Crystals that contain aluminium: calculated band gap, mean nearest-neighbour distance and density

The band gap, mean nearest-neighbour distance and density of 8 crystals that contain aluminium were determined by AM05 calculations in SIESTA and are presented below. Unlike the other columns, the mean atomic mass is determined by the formula alone and not by the calculations.

| crystal | structure | band gap (eV) | mean nearest-neighbour distance (Å) | mean atomic mass (u) | density (g/cm³) |
|---|---|---|---|---|---|
| GaAlN2 | P-4m2 | 2.9 | 1.9125 | 31 | 4.7 |
| Al2GaInN4 | P-4m2 | 1.8 | 1.9462 | 37 | 5.1 |
| AlGaIn2N4 | I-4 | 1.1 | 1.9797 | 48 | 6.0 |
| AlGaH6 | Imma | 0.9 | 1.7524 | 13 | 1.7 |
| AlGaIn4N6 | P3 | 0.5 | 2.0157 | 53 | 6.3 |
| Y2AlSi2Pb | C2/m | 0.0 | 2.7789 | 78 | 6.1 |
| Al2CuAg2 | Immm | 0.0 | 2.6601 | 67 | 7.3 |
| TaAlCo2 | P4/mmm | 0.0 | 2.5018 | 81 | 10.8 |

The highest density in the table, 10.8 g/cm³, belongs to TaAlCo2, and the lowest, 1.7 g/cm³, to AlGaH6. A higher density is, for the most part, accompanied by a higher mean atomic mass. This tendency is not without exceptions. Although AlGaIn4N6 has the higher density (6.3 g/cm³ against 6.1 g/cm³ for Y2AlSi2Pb), its mean atomic mass of 53 u is lower than that of Y2AlSi2Pb, 78 u. For Y2AlSi2Pb the volume per atom is 21.3 Å³, whereas for AlGaIn4N6 it is 14.1 Å³. This difference outweighs the heavier atoms of Y2AlSi2Pb, which is consequently the less dense crystal. Averaged over the 5 crystals that contain gallium, the density is 4.8 g/cm³. The other crystals average 8.1 g/cm³. The comparison of AlGaIn2N4 with Y2AlSi2Pb is instructive: the density is practically equal (6.0 g/cm³ versus 6.1 g/cm³), while the mean atomic mass differs clearly (48 u versus 78 u).